**Calculated volume per atom, band gap and density for crystals that contain oxygen**

We take 17 crystals that contain oxygen and compare their volume per atom, band gap and density, calculated with optB86b-vdW using VASP. Mean atomic mass is read off the composition, so it is not a result of the runs.

| crystal | volume per atom (Å³) | band gap (eV) | mean atomic mass (u) | density (g/cm³) |
|---|---|---|---|---|
| HfSnO4 (I4_1/a) | 11.34 | 3.01 | 60.20 | 8.819 |
| HfO2 (Pca2_1) | 11.05 | 4.37 | 70.16 | 10.548 |
| SrTiO3 (cubic perovskite) | 12.02 | 1.81 | 36.70 | 5.070 |
| TaVO5 (P2_1/m) | 13.00 | 1.51 | 44.56 | 5.690 |
| Hf3SnO8 (I-42m) | 11.17 | 3.61 | 65.18 | 9.687 |
| Ba2ZrSnO6 (Fm-3m) | 14.52 | 4.01 | 58.06 | 6.641 |
| CoPtO2 (R-3m) | 10.32 | 0.00 | 71.50 | 11.503 |
| SiO2 (Fddd) | 13.86 | 5.61 | 20.03 | 2.399 |
| HfO2 (P4_2/nmc) | 10.99 | 4.64 | 70.16 | 10.603 |
| PbO (Pmn2_1) | 18.79 | 1.69 | 111.60 | 9.862 |
| AgWO3 (cubic perovskite) | 12.01 | 0.00 | 67.94 | 9.396 |
| ZrNbO4 (P-4m2) | 10.88 | 0.00 | 41.35 | 6.309 |
| Zn2CdO3 (Imm2) | 13.40 | 0.16 | 48.53 | 6.012 |
| KWO3 (cubic perovskite) | 12.26 | 0.00 | 54.19 | 7.338 |
| TiO2 (I4_1/amd) | 11.48 | 2.04 | 26.62 | 3.849 |
| Ca3SnO (Pm-3m) | 22.03 | 0.00 | 50.99 | 3.843 |
| ZrHfO4 (P-4m2) | 11.14 | 4.26 | 55.62 | 8.293 |

As the mean atomic mass goes up, the density mostly goes up with it. Compare Ca3SnO and ZrNbO4. The mean atomic mass of Ca3SnO is higher (50.99 u against 41.35 u), but its density is lower (3.843 g/cm³ against 6.309 g/cm³). Why is Ca3SnO less dense than ZrNbO4 when its atoms are heavier? Density is mean atomic mass over volume per atom. The volume per atom of Ca3SnO is 22.03 Å³, against 10.88 Å³ for ZrNbO4, and that more than cancels the extra mass. PbO and HfO2 (P4_2/nmc) likewise go against the tendency. Although PbO has a higher mean atomic mass than HfO2 (P4_2/nmc) (111.60 u and 70.16 u), the density of PbO is lower (9.862 g/cm³ and 10.603 g/cm³). Take the ratio that defines density, mean atomic mass over volume per atom. PbO has the heavier atoms, but its volume per atom is 18.79 Å³, against 10.99 Å³ for HfO2 (P4_2/nmc). That is why PbO comes out as the less dense crystal. The density spans from SiO2, at 2.399 g/cm³, to CoPtO2, at 11.503 g/cm³. For the 5 crystals that contain hafnium, the mean density comes to 9.590 g/cm³. The others average 6.493 g/cm³.